For 6 crystals of space group P-4m2 that contain selenium, the minimum direct gaps were calculated with HSE03 in VASP 6.6.1. The values are collected in the following table. Before these calculations, all structures were relaxed with PBEsol. The column with the mean atomic mass is derived from the formula and not from any calculation.

```json
[
  {"crystal": "Cd4Te3Se", "minimum direct gap (eV)": 1.3, "mean atomic mass (u)": 114},
  {"crystal": "Zn4Te3Se", "minimum direct gap (eV)": 1.9, "mean atomic mass (u)": 90},
  {"crystal": "Cd2SeS", "minimum direct gap (eV)": 1.6, "mean atomic mass (u)": 84},
  {"crystal": "Mg4Te3Se", "minimum direct gap (eV)": 2.8, "mean atomic mass (u)": 70},
  {"crystal": "Zn2SeS", "minimum direct gap (eV)": 2.6, "mean atomic mass (u)": 60},
  {"crystal": "Mg2SeS", "minimum direct gap (eV)": 3.6, "mean atomic mass (u)": 40}
]
```

The largest minimum direct gap in the table belongs to Mg2SeS (3.6 eV), the smallest to Cd4Te3Se (1.3 eV). For most pairs of crystals, the one with the higher mean atomic mass has the smaller minimum direct gap. The trend does not hold for Zn4Te3Se and Cd2SeS. Although the mean atomic mass of Zn4Te3Se is higher, at 90 u compared with 84 u, its minimum direct gap is larger: 1.9 eV against 1.6 eV.